### Lattice parameter c and formation energy of crystals of space group Imm2 that contain lead

The table lists the lattice parameter c and formation energy of 6 crystals of space group Imm2 that contain lead, as calculated with r2SCAN in GPAW 26.7.0.

| crystal | c (Å) | formation energy (eV/atom) |
|---|---|---|
| HfTiPb2O6 | 5.81 | −2.627 |
| Si2SnPbO8 | 5.98 | −1.946 |
| Ge9Pb | 5.81 | 0.068 |
| Si2Ge2PbC | 5.44 | 0.279 |
| SiPb2 | 6.52 | 0.323 |
| GePb5C4 | 5.56 | 1.187 |

No consistent connection is found here between formation energy and lattice parameter c.